# Net spin moment per atom, volume per atom, formation energy and band gap on the k-point mesh of crystals that contain nickel, calculated values

Calculations with PBE+U in VASP supply the net spin moment per atom, volume per atom, formation energy and band gap on the k-point mesh of the 9 crystals that contain nickel shown below. A gap below 0.1 eV counts as zero.

\begin{tabular}{lrrrr}
\hline
crystal & net moment per atom (μB) & volume per atom (Å³) & formation energy (eV/atom) & gap on the k-point mesh (eV) \\
\hline
V2NiPtO6 (Pbam) & 0.42 & 11.0 & -1.84 & 0.0 \\
Mn2NiCu3O6 (C2/m) & 0.75 & 11.6 & -1.39 & 0.0 \\
VNi4GeO8 (Imm2) & 0.07 & 10.4 & -1.71 & 1.4 \\
Ti2NiAs2O10 (P2\_1/c) & 0.13 & 12.9 & -2.36 & 3.0 \\
Na2NiSiO4 (Pc) & 0.25 & 13.0 & -2.30 & 3.2 \\
BaAl4NiO8 (Imm2) & 0.14 & 12.5 & -3.01 & 3.5 \\
Rb2ZrNi3F12 (R-3m) & 0.11 & 16.8 & -3.00 & 4.3 \\
Ba2NiB6O12 (R-3) & 0.10 & 11.8 & -2.88 & 4.8 \\
CsRb2Ni2F7 (I4/mmm) & 0.00 & 16.4 & -2.67 & 5.4 \\
\hline
\end{tabular}

At the upper end of the range in net spin moment per atom stands Mn2NiCu3O6, with 0.75 μB. At the lower end stands CsRb2Ni2F7, with 0.00 μB. As a rule, the band gap on the k-point mesh and the net spin moment per atom move in opposite directions in this table, although individual crystals may depart from this. An exception is found in BaAl4NiO8 and VNi4GeO8. The band gap on the k-point mesh of BaAl4NiO8 is larger (3.5 eV against 1.4 eV), but its net spin moment per atom, at 0.14 μB, is larger than that of VNi4GeO8, at 0.07 μB.